### Band gaps of crystals of three elements

Take 18 crystals of three elements. Their band gaps were worked out with r2SCAN+D3(BJ) in VASP, and that is what the table shows. The geometries used here come from an earlier relaxation with PBE+D3(BJ). Unlike the other columns, the mean atomic mass follows from the formula alone.

```
crystal   structure  mean atomic mass (u)  band gap (eV)
CaGeF4       P4/nmm                 31.45           4.64
AlBN2         P-6m2                 16.45           3.57
SnPbCl6        P312                 67.33           2.70
CdH2O2        P-3m1                 29.28           2.20
SiGeN2          R3m                 32.18           1.97
Ag2ICl         P4mm                 94.52           1.76
NdIO         P4/nmm                 95.71           1.62
GaInS2        P-3m1                 62.17           1.44
In2SeS           Cm                 85.17           0.95
ZnSnO2           Pm                 54.02           0.24
B3SbN4         Imm2                 26.28           0.00
InSb3Te6         Cm                124.57           0.00
CuSiN2        P-6m2                 29.91           0.00
Ga2SeS2       P-3m1                 56.51           0.00
AlB2P3         P3m1                 23.59           0.00
In2SeS2       P-3m1                 74.55           0.00
AlP5N6        P-6m2                 22.16           0.00
BiSbS2         P3m1                 98.72           0.00
```

If you split the table, the 3 crystals that contain antimony come to a mean band gap of 0.00 eV, and the rest to 1.41 eV. Sorting by mean atomic mass leaves the band gaps scattered, so for this set there is no clear link between them.